This table covers 16 crystals of space group C2. Their volume per atom, density, bulk modulus and Young's modulus were calculated with MACE-MPA-0 using MACE 0.3.16.

```
crystal        volume per atom (Å³)  density (g/cm³)  bulk modulus (GPa)  Young's modulus (GPa)
ZrTiSi3Ge                      15.7              5.2              138.97                 215.23
TiWSi2Ge2                      14.6              8.2              174.80                 285.65
Zr6HfGeO16                     11.6              6.3              175.70                 103.60
YScSi2O7                       12.5              3.6              141.05                 165.86
GeC3O8                          9.4              3.5               70.51                 152.33
Al5Sb2AsP2                     24.3              3.5               73.09                  89.47
HfSiSn2O8                      22.0              3.6               19.19                  28.01
Na2AlInSi4O12                  11.3              3.6              106.86                 156.34
Ta3Si2Ge4                      15.5             10.6              201.60                 319.93
Na8TiSn3O12                    12.3              4.4               80.98                 128.97
Al8Cu3Ir                       15.2              5.5              123.46                 116.91
Al5BO                          17.6              2.2               61.76                  71.56
Al5Sb2As2P                     25.0              3.7               68.52                  83.84
AuB3O6                         12.3              4.4               68.01                  53.64
Li2Ga2TeS3                     22.8              3.4               35.91                  48.09
Y2TaNbO8                       12.8              6.3              141.24                 163.59
```

The Young's modulus and the bulk modulus mostly rise together in this table. Against the trend, ZrTiSi3Ge combines a higher Young's modulus than Zr6HfGeO16 (215.23 GPa versus 103.60 GPa) with a lower bulk modulus (138.97 GPa versus 175.70 GPa). In this set the bulk modulus is highest for Ta3Si2Ge4 (201.60 GPa) and lowest for HfSiSn2O8 (19.19 GPa).